Films that contain silicon: surface energy and mean nearest-neighbour distance

For 13 films that contain silicon, the surface energy and mean nearest-neighbour distance were computed at the PET-MAD-S 1.6 level in UPET and are listed here.

| crystal | crystal structure | film | surface energy (J/m²) | mean nearest-neighbour distance (Å) |
|---|---|---|---|---|
| SiO2(110) | rutile | 5.9 Å | 1.069 | 1.69 |
| Mg6SiGeSn(100) | Imm2 | 9.2 Å | 0.817 | 2.72 |
| TaSiC2(10-10) | P6_3mc | 11.1 Å | 1.778 | 1.93 |
| SiPbC2(11-20) | R3m | 10.2 Å | 1.035 | 1.95 |
| Ru2SiGe(001) | P2_1 | 14.5 Å | 2.353 | 2.40 |
| Si2Ge3Sn2C(010) | Cm | 7.8 Å | 0.582 | 2.21 |
| NiRuSi4(101) | P4/mmm | 6.4 Å | 1.218 | 2.32 |
| Si2C(100) | Imm2 | 6.5 Å | 1.800 | 1.90 |
| TiIrSi2(100) | Pmn2_1 | 5.9 Å | 1.560 | 2.47 |
| Pd2SiGe(100) | P2_1 | 14.8 Å | 0.729 | 2.47 |
| W2MoSi6(001) | C222 | 13.3 Å | 1.875 | 2.51 |
| TiSi2(100) | Fddd | 4.7 Å | 2.092 | 2.41 |
| Y2Si2O7(110) | C2/m | 5.4 Å | 1.276 | 1.73 |

We found no clear connection between the mean nearest-neighbour distance and the surface energy of these crystals. Pd2SiGe(100) and W2MoSi6(001) had nearly the same mean nearest-neighbour distance (2.47 Å and 2.51 Å) but clearly different surface energies (0.729 J/m² and 1.875 J/m²). The surface energy was highest for Ru2SiGe(001) (2.353 J/m²) and lowest for Si2Ge3Sn2C(010) (0.582 J/m²).